The table lists the mean nearest-neighbour distance, formation energy, minimum direct gap and density of 9 crystals that contain titanium, calculated with PBE in CP2K 2026.2.

| crystal | structure | mean nearest-neighbour distance (Å) | formation energy (eV/atom) | minimum direct gap (eV) | density (g/cm³) |
|---|---|---|---|---|---|
| NaTi2BiO6 | I-42m | 2.076 | −2.33 | 2.05 | 5.996 |
| CaTiTeO2 | P4/mmm | 2.345 | −1.91 | 0.86 | 4.478 |
| TiSiO4 | I4_1md | 1.803 | −2.69 | 1.52 | 4.142 |
| SrZrTiSnO6 | F-43m | 2.165 | −2.73 | 2.41 | 5.450 |
| Ti5SiN8 | R-3m | 1.957 | −1.24 | 0.62 | 4.229 |
| SrMgHfTiO6 | Pmmm | 2.138 | −2.93 | 2.09 | 5.651 |
| BaSr2Ti3O9 | P4/mmm | 2.143 | −3.13 | 2.04 | 5.270 |
| Ca2ZrTiO6 | Amm2 | 2.002 | −3.13 | 3.45 | 3.862 |
| Zr2HfTiS8 | P-42m | 2.447 | −1.33 | 0.66 | 4.580 |

The minimum direct gap is usually smaller where the formation energy is higher. SrZrTiSnO6 runs against this trend: its formation energy is higher than that of BaSr2Ti3O9 (−2.73 eV/atom against −3.13 eV/atom), yet its minimum direct gap is larger (2.41 eV against 2.04 eV). A mean formation energy of −2.93 eV/atom holds for the 3 crystals that contain strontium, compared with −2.10 eV/atom for the remaining ones. Volumes from PBE tend to be slightly above measured values, which makes the densities slightly too low.